This data set contains 13 crystals of space group P4mm. For each, VASP with PBEsol provides the calculated basal-plane product of resistivity and mean free path, basal-plane Drude plasma energy, bulk modulus and lattice parameter a.

| crystal | basal-plane product of resistivity and mean free path (×10⁻¹⁶ Ω m²) | basal-plane Drude plasma energy (eV) | bulk modulus (GPa) | a (Å) |
|---|---|---|---|---|
| NiCu2Ag | 8.295 | 5.9 | 161.5 | 2.6861 |
| TiCoCu2 | 11.203 | 4.1 | 175.0 | 3.0379 |
| Ta2Si3Ge | 12.014 | 5.9 | 184.9 | 3.2811 |
| Al3CoNiPt | 11.761 | 5.1 | 190.7 | 2.8410 |
| Al3NiPtRh | 11.581 | 5.4 | 195.0 | 2.9323 |
| TiAlCoRh | 11.318 | 3.7 | 201.9 | 2.9992 |
| W2Si3Ge | 50.207 | 2.6 | 221.3 | 3.2296 |
| TaAlCoRu | 9.886 | 4.3 | 225.4 | 3.0667 |
| IrRuSiGe | 10.371 | 6.1 | 241.9 | 2.9011 |
| NbCuPtRu | 27.302 | 2.9 | 245.3 | 3.2027 |
| CuPtIrRu | 6.757 | 6.3 | 280.4 | 2.7043 |
| NbPtIrRu | 7.335 | 6.1 | 286.9 | 2.7314 |
| Nb2W2CN | 10.458 | 5.5 | 317.1 | 3.1174 |

A larger lattice parameter a generally goes with a larger basal-plane product of resistivity and mean free path in this table. TaAlCoRu and Al3CoNiPt run against this tendency: TaAlCoRu has the larger lattice parameter a (3.0667 Å against 2.8410 Å), yet its basal-plane product of resistivity and mean free path is smaller (9.886 ×10⁻¹⁶ Ω m² against 11.761 ×10⁻¹⁶ Ω m²). Averaged over the 3 crystals that contain germanium, the basal-plane product of resistivity and mean free path comes to 24.197 ×10⁻¹⁶ Ω m². The other crystals give a mean of 11.590 ×10⁻¹⁶ Ω m². The table's largest basal-plane product of resistivity and mean free path belongs to W2Si3Ge (50.207 ×10⁻¹⁶ Ω m²), its smallest to CuPtIrRu (6.757 ×10⁻¹⁶ Ω m²).